Results for crystals of space group R3m: formation energy, mean nearest-neighbour distance and density

The table lists the formation energy, mean nearest-neighbour distance and density of 15 crystals of space group R3m, calculated with PET-OMat-S in UPET. The mean atomic mass column derives from the formula of each crystal, not from the calculations.

| crystal | formation energy (eV/atom) | mean atomic mass (u) | mean nearest-neighbour distance (Å) | density (g/cm³) |
|---|---|---|---|---|
| NaTiNCl | -1.2385 | 30.08 | 2.3469 | 3.28 |
| Ti2AlNi2Sb | -0.5720 | 60.31 | 2.4626 | 6.05 |
| TaNbMoC2 | -0.4602 | 78.77 | 2.1609 | 10.42 |
| Al2Ga3As2P3 | -0.4469 | 50.59 | 2.4061 | 3.83 |
| Ti3TaCo8 | -0.2909 | 66.33 | 2.4782 | 8.94 |
| ZrAlSiC | -0.2531 | 39.58 | 2.3279 | 4.43 |
| Al5Sb3As2 | -0.2455 | 65.00 | 2.5769 | 3.93 |
| AlGa6Sb3As4 | -0.2421 | 79.31 | 2.5429 | 5.00 |
| Ga5Sb3As2 | -0.1902 | 86.37 | 2.5786 | 5.21 |
| Ti3Co7Mo3 | -0.1781 | 64.92 | 2.4767 | 8.47 |
| TaSi6C7 | -0.1547 | 30.97 | 1.9137 | 4.67 |
| V2NiPdSi2 | -0.0372 | 53.86 | 2.3927 | 5.94 |
| WSi4C5 | -0.0333 | 35.62 | 1.9083 | 5.39 |
| FeCoNiPd | 0.0549 | 69.97 | 2.5130 | 9.40 |
| Si3Ge3C2 | 0.4369 | 40.77 | 2.1198 | 4.19 |

The formation energy ranges from -1.2385 eV/atom for NaTiNCl to 0.4369 eV/atom for Si3Ge3C2. In this table, the density and the formation energy show no clear relation. Among the 4 crystals that contain titanium, the mean formation energy is -0.5699 eV/atom, against -0.1429 eV/atom for all other entries.